## Calculated electron affinity, ionisation energy and band gap for films with (001) faces

Calculated with PBEsol in Quantum ESPRESSO, the electron affinity, ionisation energy and band gap of 14 films with (001) faces are collected in the table below.

| crystal | crystal structure | film | electron affinity (eV) | ionisation energy (eV) | band gap (eV) |
|---|---|---|---|---|---|
| TiO2(001) | I4_1/amd | 19.1 Å | 4.845 | 6.2 | 1.4 |
| CaMoO4(001) | I4_1/a | 8.5 Å | 4.105 | 7.4 | 3.3 |
| NbInO4(001) | P2/c | 7.7 Å | 3.962 | 6.6 | 2.6 |
| TaAlO4(001) | P2/c | 9.8 Å | 3.803 | 6.8 | 3.0 |
| YNbO4(001) | P2/c | 7.9 Å | 3.641 | 7.2 | 3.6 |
| CsAgCl2(001) | – | 11 Å, Ag at the surface | 2.744 | 5.5 | 2.7 |
| Sr2PdO3(001) | – | 13 Å, Sr at the surface | 2.593 | 2.9 | 0.3 |
| SrCaSi(001) | Pnma | 9.0 Å | 2.232 | 2.5 | 0.3 |
| SrPbF4(001) | – | 8 Å, Sr at the surface | 1.818 | 6.3 | 4.5 |
| Ba2ZnO3(001) | C2/c | 12.4 Å | 1.743 | 4.2 | 2.4 |
| LiBr(001) | rock salt | 10.8 Å | 1.704 | 6.6 | 4.9 |
| BaSiN2(001) | Cmce | 7.6 Å | 1.382 | 3.2 | 1.8 |
| CsCl(001) | rock salt | 10.3 Å | 1.101 | 5.8 | 4.7 |
| C(001) | Ia-3 | 8.9 Å, H-capped | 0.946 | 3.4 | 2.5 |

Of all entries, CaMoO4(001) has the highest ionisation energy, at 7.4 eV, and SrCaSi(001) the lowest, at 2.5 eV. In most cases, the crystals whose band gap is larger also have a higher ionisation energy. One exception is CsCl(001): its band gap is larger than that of TaAlO4(001) (4.7 eV against 3.0 eV), yet its ionisation energy is lower (5.8 eV against 6.8 eV). Of the crystals in the table, 3 contain strontium. Their mean ionisation energy is 3.9 eV, while the remaining ones average 5.7 eV.